The table lists the bulk modulus, Poisson's ratio and shear modulus of 11 crystals that contain lutetium, calculated with r2SCAN in VASP. Unlike the other columns, the mean atomic mass is not calculated but taken from the formula.

| crystal | structure | mean atomic mass (u) | bulk modulus (GPa) | Poisson's ratio | shear modulus (GPa) |
|---|---|---|---|---|---|
| Lu3TlC | Pm-3m | 148 | 95 | 0.16 | 81.96 |
| LuCuO3 | cubic perovskite | 57 | 212 | 0.31 | 93.55 |
| LuS | rock salt | 104 | 114 | 0.31 | 49.40 |
| LuAu | CsCl type | 186 | 106 | 0.31 | 46.05 |
| LuNiP | half-Heusler | 88 | 128 | 0.31 | 54.74 |
| LuRu | CsCl type | 138 | 137 | 0.32 | 56.77 |
| LuWO4 | Cmmm | 70 | 208 | 0.32 | 83.72 |
| LuAg | CsCl type | 141 | 83 | 0.32 | 33.35 |
| Lu2SeS | P4/mmm | 115 | 105 | 0.33 | 40.55 |
| GdLuO3 | P3m1 | 76 | 153 | 0.36 | 46.48 |
| LaLuO3 | P3m1 | 72 | 136 | 0.38 | 34.37 |

Of all entries, LuCuO3 has the highest bulk modulus (212 GPa) and LuAg the lowest bulk modulus (83 GPa). Crystals with a higher bulk modulus tend to have a lower mean atomic mass. LuAu has a higher bulk modulus than LuAg, 106 GPa against 83 GPa. Its mean atomic mass is nevertheless higher, 186 u against 141 u. The tendency likewise fails for LuRu and LuS. With 137 GPa, LuRu exceeds LuS (114 GPa) in bulk modulus, yet the mean atomic mass of LuRu (138 u) is higher than that of LuS (104 u).